Calculated effective electron mass, minimum direct gap and effective hole mass for crystals of four elements

For 18 crystals of four elements, the effective electron mass, minimum direct gap and effective hole mass were calculated with PBE, using SIESTA 5.4.2, and are listed in the table. The structures used here come from an earlier relaxation with PBEsol.

```
crystal             electron mass (mₑ)  minimum direct gap (eV)  hole mass (mₑ)
Sc2CuAgCl8 (P-4)                   1.2                     2.40            5.55
LaGa2BiO6 (P-3m1)                  0.5                     2.67            2.33
ZnSnBi2O6 (R3)                     1.0                     3.27            2.18
Y2GaBN4 (P3m1)                     0.2                     1.25            1.78
LaYSc2O6 (P-3m1)                   0.9                     3.28            1.64
LiHf2SbO6 (I-42m)                  0.5                     1.79            1.43
HfCdB2O6 (R-3)                     0.6                     4.62            1.18
Sc2Zn2CdO6 (R3m)                   0.3                     1.53            1.12
La4Zr2HfO12 (R-3)                  1.4                     4.07            1.12
SrSc2ZrO6 (R32)                    0.7                     3.16            0.87
SrZrAl2O6 (P4/mmm)                 0.6                     2.36            0.78
AlCdSbS4 (I-4)                     0.5                     1.50            0.74
YAl4BN6 (P3m1)                     1.5                     2.11            0.74
ScAlInN3 (P3m1)                    0.5                     2.28            0.70
YSc2Ga3N6 (Cm)                     0.4                     1.12            0.69
ZrTi2Pb3O9 (P4mm)                  0.8                     2.03            0.51
Ba2WPbO6 (I4/m)                    0.6                     2.02            0.42
Cd4TeSeS2 (Cm)                     0.1                     0.64            0.27
```

On the whole, the effective electron mass and the minimum direct gap rise together: a larger effective electron mass mostly goes with a larger minimum direct gap. The trend does not hold for YAl4BN6 and HfCdB2O6. Although YAl4BN6 has a larger effective electron mass (1.5 mₑ versus 0.6 mₑ), its minimum direct gap is smaller, at 2.11 eV compared with 4.62 eV. Of the crystals listed, 3 contain hafnium. Their mean minimum direct gap is 3.49 eV, compared with 2.11 eV for the others.